# Poisson's ratio, Debye temperature and elastic constant C13 for a set of crystals of three elements

Below are Poisson's ratio, Debye temperature and elastic constant C13 of 16 crystals of three elements. They come from MACE-MPA-0 calculations run in MACE.

| crystal | structure | Poisson's ratio | elastic Debye temperature (K) | C13 (GPa) |
|---|---|---|---|---|
| HfTi5N6 | P-6m2 | 0.23 | 762.0 | 110 |
| MnMoN2 | P-6m2 | 0.24 | 721.1 | 133 |
| MnFeNi6 | P4/mmm | 0.28 | 505.6 | 153 |
| CoNiRu2 | R-3m | 0.28 | 497.2 | 128 |
| HfMoN2 | P-6m2 | 0.31 | 496.2 | 178 |
| Nb2SiAs | P6_3/mmc | 0.28 | 430.8 | 135 |
| Fe2CoPt | P4mm | 0.33 | 365.6 | 179 |
| LaRu3As2 | P6/mmm | 0.29 | 360.0 | 109 |
| Ba3Ru2O7 | I4/mmm | 0.32 | 357.1 | 87 |
| Ga2CdO4 | I-4 | 0.33 | 319.6 | 60 |
| Ta2VN3 | P-62m | 0.45 | 303.3 | 315 |
| Zn2HgO3 | P3m1 | 0.39 | 258.8 | 76 |
| CoNiSn4 | P4/mmm | 0.32 | 248.6 | 45 |
| CoNiS2 | P-3m1 | 0.43 | 240.8 | 77 |
| GaAgSe2 | I-42d | 0.35 | 193.5 | 39 |
| K6BiAs | P4/mmm | 0.31 | 139.3 | 12 |

The elastic constant C13 ranges from 12 GPa for K6BiAs to 315 GPa for Ta2VN3. Where the elastic constant C13 is higher, the Debye temperature is usually higher too. One exception involves Ta2VN3 and HfTi5N6. Of the two, Ta2VN3 has the higher elastic constant C13, 315 GPa to 110 GPa. Its Debye temperature, at 303.3 K, is lower than the 762.0 K of HfTi5N6.